The following table gives the calculated minimum direct gaps of 14 crystals that contain gallium. The calculations were carried out with r2SCANh in the unnamed plane-wave code. Relaxation of the crystal structures had been carried out with r2SCAN before the present calculations were made. It should be borne in mind that the mean atomic mass is determined by the chemical formula alone and was not calculated.

<table>
<tr><th>crystal</th><th>structure</th><th>minimum direct gap (eV)</th><th>mean atomic mass (u)</th></tr>
<tr><td>Sc3Ga2InN6</td><td>P3m1</td><td>2.712</td><td>39.43</td></tr>
<tr><td>GaCuO2</td><td>R-3m</td><td>3.293</td><td>41.32</td></tr>
<tr><td>Ga5InSb6</td><td>P3m1</td><td>0.510</td><td>99.50</td></tr>
<tr><td>Ga5InN6</td><td>P3m1</td><td>1.868</td><td>45.62</td></tr>
<tr><td>Ga2In3N5</td><td>Imm2</td><td>1.064</td><td>55.39</td></tr>
<tr><td>Ga5InP6</td><td>P3m1</td><td>1.786</td><td>54.11</td></tr>
<tr><td>YGa4N5</td><td>C2/m</td><td>2.708</td><td>43.78</td></tr>
<tr><td>GaAs</td><td>zinc blende</td><td>1.495</td><td>72.32</td></tr>
<tr><td>ScGa5N6</td><td>P3m1</td><td>3.171</td><td>39.80</td></tr>
<tr><td>Ga2In3As5</td><td>Imm2</td><td>0.731</td><td>85.85</td></tr>
<tr><td>Ga5InAs6</td><td>P3m1</td><td>0.954</td><td>76.08</td></tr>
<tr><td>GaAs</td><td>Pa-3</td><td>0.158</td><td>72.32</td></tr>
<tr><td>Al5GaAs3P3</td><td>P3m1</td><td>2.516</td><td>43.53</td></tr>
<tr><td>Ga2In3P5</td><td>Imm2</td><td>1.835</td><td>63.88</td></tr>
</table>

Among the crystals listed, GaCuO2 has the largest minimum direct gap, at 3.293 eV, whereas the smallest minimum direct gap, 0.158 eV, belongs to GaAs (Pa-3). The minimum direct gap and the mean atomic mass are broadly related in the opposite sense, a larger minimum direct gap usually going with a lower mean atomic mass. An exception is provided by GaCuO2 and Sc3Ga2InN6. The minimum direct gap is larger for GaCuO2, at 3.293 eV compared with 2.712 eV, yet the mean atomic mass of GaCuO2 is higher, at 41.32 u compared with 39.43 u. In the series Ga5InN6 1.868 eV, Ga5InP6 1.786 eV, Ga5InAs6 0.954 eV, Ga5InSb6 0.510 eV, in which a single element is replaced by the next one down its group, the minimum direct gap falls at each step.